Calculated elastic constant C33, Poisson's ratio and effective hole mass of crystals that contain selenium

Calculated values of elastic constant C33, Poisson's ratio and effective hole mass are given below for 7 crystals that contain selenium. All were obtained with r2SCAN in GPAW.

```
crystal     structure  C33 (GPa)  Poisson's ratio  hole mass (mₑ)
Mg2AlAgSe4      I-42m       64.0           0.3515           1.622
ZnCdSeS          P3m1      113.3           0.3426           0.396
ZnIn2Se4        P-42m       56.0           0.2744           0.339
ScTlSe2          R-3m       88.5           0.2547           0.254
Zn3HgSe4        P-4m2       83.9           0.3230           0.223
In4SeC2S          I-4      112.6           0.3008           0.181
ZnHgSe2          P3m1      107.9           0.3437           0.109
```

The Poisson's ratio is highest for Mg2AlAgSe4, with 0.3515, and lowest for ScTlSe2, with 0.2547. Within this set, the effective hole mass cannot be inferred from the Poisson's ratio, as no clear relation between them is seen.